**Crystals of three elements: density of states near the Fermi level and Fermi velocity**

The table below gives density of states near the Fermi level and Fermi velocity for 19 crystals of three elements, calculated with PBE using FLEUR. All crystal structures were first relaxed with r2SCAN, and the calculations were then done on those structures. Keep in mind that the mean atomic mass is fixed by the formula alone and is not a calculated result.

<table>
<tr><th>crystal</th><th>DOS within 0.2 eV of the Fermi level (states/eV per atom)</th><th>mean atomic mass (u)</th><th>mean Fermi velocity (×10⁵ m/s)</th></tr>
<tr><td>Zn2BiBr (R-3m)</td><td>0.30</td><td>104.91</td><td>8.01</td></tr>
<tr><td>Ti2SiGe (Immm)</td><td>0.63</td><td>49.11</td><td>3.40</td></tr>
<tr><td>AlCuRu2 (Heusler)</td><td>1.22</td><td>73.17</td><td>3.56</td></tr>
<tr><td>W2SiGe (Pmmm)</td><td>0.66</td><td>117.10</td><td>6.33</td></tr>
<tr><td>MgCdAg2 (Heusler)</td><td>0.27</td><td>88.11</td><td>13.69</td></tr>
<tr><td>TaWN2 (P3m1)</td><td>0.75</td><td>98.20</td><td>2.73</td></tr>
<tr><td>Ti2AlCu (Cmmm)</td><td>1.05</td><td>46.57</td><td>2.98</td></tr>
<tr><td>AlCu2Ag (P-6m2)</td><td>0.36</td><td>65.49</td><td>9.23</td></tr>
<tr><td>HgPbTe2 (R-3m)</td><td>0.35</td><td>165.75</td><td>6.36</td></tr>
<tr><td>TaGe2Sb (R3m)</td><td>0.57</td><td>111.99</td><td>3.60</td></tr>
<tr><td>ZrTiN2 (R-3m)</td><td>0.40</td><td>41.78</td><td>6.63</td></tr>
<tr><td>Cd2TeS (P4/mmm)</td><td>0.22</td><td>96.12</td><td>4.97</td></tr>
<tr><td>SrGaCu2 (R-3m)</td><td>0.47</td><td>71.11</td><td>6.43</td></tr>
<tr><td>ScRuGe2 (Heusler)</td><td>0.56</td><td>72.82</td><td>4.19</td></tr>
<tr><td>ScGa2Ru (Heusler)</td><td>0.43</td><td>71.37</td><td>5.35</td></tr>
<tr><td>Ti2CuRu (P4mm)</td><td>0.96</td><td>65.09</td><td>2.64</td></tr>
<tr><td>MgAlAg2 (Heusler)</td><td>0.21</td><td>66.76</td><td>13.11</td></tr>
<tr><td>ZrWC2 (Pmm2)</td><td>0.76</td><td>74.77</td><td>2.93</td></tr>
<tr><td>TiTaC2 (P-6m2)</td><td>0.29</td><td>63.21</td><td>5.96</td></tr>
</table>

Across the table, a higher density of states near the Fermi level tends to go with a lower Fermi velocity. Compare ZrTiN2 with Cd2TeS. Although ZrTiN2 has the higher density of states near the Fermi level (0.40 states/eV per atom, against 0.22 states/eV per atom), its Fermi velocity of 6.63 ×10⁵ m/s is higher than the 4.97 ×10⁵ m/s of Cd2TeS. The 3 crystals that contain silver have a mean Fermi velocity of 12.01 ×10⁵ m/s. The others have a mean of 4.75 ×10⁵ m/s.